Table of band gap and effective electron mass for crystals that contain boron

The table below lists the band gap and effective electron mass of 16 crystals that contain boron, calculated with LDA in SIESTA. Before these calculations, all structures had been relaxed using rev-vdW-DF2.

```
crystal,band gap (eV),electron mass (mₑ)
B2SbN3 (C2/m),0.570,0.55
AlB3P2N2 (P3m1),0.624,0.32
AlB5P3N3 (P-6m2),0.553,0.33
InB5N6 (Cm),2.337,0.69
BN (P-6m2),4.166,0.84
AlB5P2N4 (P3m1),0.732,0.82
InB7N8 (Cmm2),2.503,0.72
AlB3AsN3 (Imm2),0.965,0.56
GaB5P3N3 (P-6m2),0.587,0.32
AlB3PN3 (Imm2),1.038,0.54
AlB3SbN3 (Imm2),0.626,0.55
AlGaB2N4 (Pmm2),2.358,0.50
GaB3P2N2 (P3m1),0.621,0.33
ScB7N8 (Cmm2),1.541,0.79
B5SbN6 (Cm),2.762,1.05
AlB3As2N2 (Pmm2),0.356,0.46
```

Crystals with a larger band gap generally have a larger effective electron mass as well. Against this tendency, the effective electron mass of AlGaB2N4 is smaller than that of AlB5P2N4, 0.50 mₑ as opposed to 0.82 mₑ, even though AlGaB2N4 has the larger band gap of the two (2.358 eV as opposed to 0.732 eV). A further exception is AlB3P2N2, whose band gap of 0.624 eV is larger than the 0.356 eV of AlB3As2N2, yet whose effective electron mass of 0.32 mₑ is smaller than that of AlB3As2N2 (0.46 mₑ). Taken as a group, the 6 crystals that contain phosphorus average 0.693 eV in band gap. The others average 1.818 eV. In the series AlB3PN3 1.038 eV, AlB3AsN3 0.965 eV, AlB3SbN3 0.626 eV, where one element is replaced by the next one down in the same group, the band gap falls at each step.